## Ionisation energy, band gap and electron affinity of films with (001) faces

This table gives calculated ionisation energy, band gap and electron affinity of 8 films with (001) faces. The calculations were done with PBE in CP2K 2026.2. Before these calculations, the structures were relaxed with PBEsol.

| crystal | crystal structure | film | ionisation energy (eV) | band gap (eV) | electron affinity (eV) |
|---|---|---|---|---|---|
| HfO2(001) | – | 10 Å, O at the surface | 7.375 | 3.7 | 3.66 |
| SiGeO4(001) | P-42_1m | 16.7 Å | 6.285 | 0.9 | 5.35 |
| AlGaO3(001) | C2/m | 11.1 Å | 6.793 | 1.9 | 4.89 |
| BaSrSnO4(001) | – | 13 Å, Sr at the surface | 4.487 | 2.5 | 1.99 |
| CaMgO4(001) | P2_1/c | 5.2 Å | 4.560 | 3.3 | 1.30 |
| Hf3SnO8(001) | Immm | 10.2 Å | 7.073 | 1.8 | 5.26 |
| GeO2(001) | Pbcn | 7.2 Å | 7.569 | 2.0 | 5.58 |
| RbCl(001) | rock salt | 9.8 Å | 5.962 | 4.8 | 1.15 |

In general, the band gap decreases as the electron affinity increases, though not in every case. The trend does not always hold. GeO2(001) has a larger electron affinity than Hf3SnO8(001) (5.58 eV against 5.26 eV), yet its band gap is larger: 2.0 eV compared with 1.8 eV. No crystal in the table exceeds the band gap of RbCl(001), 4.8 eV, and none falls below that of SiGeO4(001), 0.9 eV.